# Computed volume per atom, density and formation energy for crystals of space group Immm

We computed the volume per atom, density and formation energy of 9 crystals of space group Immm at the r2SCAN level in VASP, and the table gathers the values. Unlike the calculated values, the mean atomic mass comes from the formula rather than from the calculations.

\begin{tabular}{lrrrr}
\hline
crystal & volume per atom (Å³) & density (g/cm³) & mean atomic mass (u) & formation energy (eV/atom) \\
\hline
Mg3Zn2O5 & 9.5 & 4.98 & 28.37 & -2.45 \\
HfSi3O8 & 9.0 & 6.01 & 32.56 & -2.99 \\
TaNb3Al4O16 & 10.3 & 5.53 & 34.32 & -3.11 \\
TaNbS5 & 24.6 & 4.18 & 62.02 & -0.75 \\
ZrTa2C3 & 11.7 & 11.57 & 81.53 & -0.87 \\
Cd5Se4S & 22.5 & 6.70 & 91.00 & -0.65 \\
Hf3CN2 & 11.8 & 13.49 & 95.92 & -1.79 \\
Ge2PbSe3 & 24.7 & 6.60 & 98.23 & -0.28 \\
AlW3 & 15.6 & 15.41 & 144.63 & 0.03 \\
\hline
\end{tabular}

On the whole, the mean atomic mass rises with the density. The trend does not hold for HfSi3O8 and TaNbS5. Although the density of HfSi3O8 is higher (6.01 g/cm³ versus 4.18 g/cm³), its mean atomic mass (32.56 u) is lower than that of TaNbS5 (62.02 u).

What makes TaNbS5 less dense than HfSi3O8, even with its heavier atoms, is the space each atom takes up: 24.6 Å³, against 9.0 Å³. The 3 crystals that contain oxygen have a mean density of 5.51 g/cm³, compared with 9.66 g/cm³ for the rest. AlW3 has the highest density in the table, at 15.41 g/cm³, and TaNbS5 has the lowest density, at 4.18 g/cm³.